Calculated refractive indices at 589 nm with excitons of crystals that contain phosphorus

The table below lists the refractive indices at 589 nm with excitons of 16 crystals that contain phosphorus, as I calculated them with HSE06+BSE in VASP. I had relaxed the crystal structures with r2SCAN before these calculations. The mean atomic mass in the table is not a calculated result. It follows from the formula.

| crystal | mean atomic mass (u) | refractive index at 589 nm, with excitons |
|---|---|---|
| BP (R-3m) | 20.9 | 3.30 |
| Al2AsP (R3m) | 40.0 | 3.26 |
| AlP (zinc blende) | 29.0 | 3.11 |
| CaAlPO (P6_3mc) | 28.5 | 2.62 |
| CuPN2 (I-42d) | 30.6 | 2.44 |
| AlPS4 (I-4) | 31.0 | 2.40 |
| AgPN2 (I-42d) | 41.7 | 2.33 |
| P3N5 (Imm2) | 20.4 | 2.28 |
| Mg2PN3 (Cmc2_1) | 20.3 | 2.07 |
| SiBPN4 (R3) | 18.0 | 2.03 |
| NaPN2 (I-42d) | 20.5 | 2.01 |
| ScPO4 (I4_1/amd) | 23.3 | 1.94 |
| InPO4 (I4_1/amd) | 35.0 | 1.87 |
| Ba3P2O8 (R-3m) | 46.3 | 1.86 |
| YPO4 (I4_1/amd) | 30.6 | 1.83 |
| AlPO4 (I-4) | 20.3 | 1.48 |

Of the crystals listed, BP has the highest refractive index at 589 nm with excitons (3.30) and AlPO4 the lowest refractive index at 589 nm with excitons (1.48). There is no clear tendency linking the refractive index at 589 nm with excitons with the mean atomic mass among these crystals. For the crystals that contain oxygen, 6 in all, the refractive index at 589 nm with excitons averages 1.93, while the others average 2.52. The crystals Ba3P2O8 and YPO4 have nearly the same refractive index at 589 nm with excitons (1.86 and 1.83), but their mean atomic mass differs clearly: 46.3 u against 30.6 u.